**Effective hole mass and band gap of crystals of three elements: calculated values**

For 12 crystals of three elements, the effective hole mass and band gap were calculated with SIESTA 5.4.2 at the PBE+D3 level. The results are given in the table. The mean atomic mass is not a result of the calculations but follows directly from the chemical formula.

| crystal | hole mass (mₑ) | band gap (eV) | mean atomic mass (u) |
|---|---|---|---|
| AlInO3 (P6_3/mmc) | 1.450 | 2.09 | 38 |
| ZnSiN2 (Pna2_1) | 1.181 | 3.62 | 30 |
| MgZnO2 (R-3m) | 1.101 | 2.58 | 30 |
| GaBiO3 (R-3c) | 0.989 | 2.36 | 65 |
| KLi3Br4 (Pm-3m) | 0.982 | 4.30 | 47 |
| Mg5Te4Se (R3m) | 0.504 | 2.12 | 71 |
| Mg4TeSe3 (P-43m) | 0.499 | 2.35 | 58 |
| MgZnSe2 (Cm) | 0.389 | 1.98 | 62 |
| La2TeS2 (I4/mmm) | 0.361 | 1.04 | 94 |
| MgZn3Te4 (P-43m) | 0.243 | 1.46 | 91 |
| Zn3Cd5Te8 (Cm) | 0.190 | 0.86 | 111 |
| Ga5AsP4 (I-4) | 0.173 | 1.43 | 55 |

Of all entries, AlInO3 has the largest effective hole mass and Ga5AsP4 the smallest, with 1.450 mₑ and 0.173 mₑ respectively. A tendency is observed for the effective hole mass to be larger where the band gap is larger. Not every pair fits. For KLi3Br4 the band gap is 4.30 eV and the effective hole mass is 0.982 mₑ. For AlInO3 they are 2.09 eV and 1.450 mₑ. The effective hole mass of KLi3Br4 is smaller, although its band gap is larger.

Band gaps obtained with PBE+D3 usually fall below the measured values.